### Densities of states near the Fermi level computed for crystals that contain arsenic

For 12 crystals that contain arsenic, the densities of states near the Fermi level were calculated with LDA in CP2K 2026.2 and are given in the table. The crystal structures were relaxed with r2SCAN before these calculations. Values of the mean atomic mass derive from the formula rather than from the calculations.

| crystal | structure | DOS within 0.2 eV of the Fermi level (states/eV per atom) | mean atomic mass (u) |
|---|---|---|---|
| ScAsS2 | C2/c | 0.214 | 46 |
| ScAs | rock salt | 0.138 | 60 |
| Sc5As4Se | I4/m | 0.229 | 60 |
| Zn3As2 | Pn-3m | 0.223 | 69 |
| Y4ScAs5 | I4/m | 0.123 | 78 |
| Cu2AgAsSe4 | I-42m | 0.169 | 78 |
| In3AsP2 | I4/mmm | 0.525 | 80 |
| NaAsTe2 | P4/mbm | 0.777 | 88 |
| KCd4As3 | R-3m | 0.041 | 89 |
| CsCd4As3 | R-3m | 0.047 | 101 |
| RbAsTe2 | P4/mbm | 0.692 | 104 |
| CsAsTe2 | P4/mbm | 0.707 | 116 |

Sorting by the mean atomic mass does not bring the density of states near the Fermi level into any recognisable order. Among the crystals listed, the density of states near the Fermi level is highest for NaAsTe2 at 0.777 states/eV per atom and lowest for KCd4As3 at 0.041 states/eV per atom.